# Results table: Poisson's ratio, mean nearest-neighbour distance and transverse speed of sound of crystals of space group Pmma

For 10 crystals of space group Pmma, the Poisson's ratio, mean nearest-neighbour distance and transverse speed of sound were calculated in MACE 0.3.16 at the MACE-MPA-0 level and are listed below.

| crystal | Poisson's ratio | mean nearest-neighbour distance (Å) | transverse speed of sound (km/s) |
|---|---|---|---|
| MgZnSnO4 | 0.3225 | 2.019 | 3.18 |
| TiCu | 0.3861 | 2.667 | 2.15 |
| ZrPtGe2 | 0.3291 | 2.681 | 2.17 |
| Mn2Fe3Co3 | 0.2888 | 2.441 | 2.99 |
| Co3PdSiGe | 0.3437 | 2.379 | 2.76 |
| BaCuO2 | 0.3325 | 2.146 | 2.30 |
| ZnCdGeO4 | 0.3308 | 1.976 | 2.95 |
| PdPt3SiGe | 0.4481 | 2.519 | 1.17 |
| AgAu3Sn4 | 0.4065 | 2.867 | 1.14 |
| Fe2NiCuPt4 | 0.3272 | 2.659 | 2.35 |

As a general tendency, a higher transverse speed of sound goes with a smaller mean nearest-neighbour distance in this table. One exception: ZrPtGe2 has the higher transverse speed of sound (2.17 km/s against 1.17 km/s for PdPt3SiGe), yet its mean nearest-neighbour distance (2.681 Å) is larger than that of PdPt3SiGe (2.519 Å). Of all entries, AgAu3Sn4 has the largest mean nearest-neighbour distance at 2.867 Å, while ZnCdGeO4 has the smallest at 1.976 Å.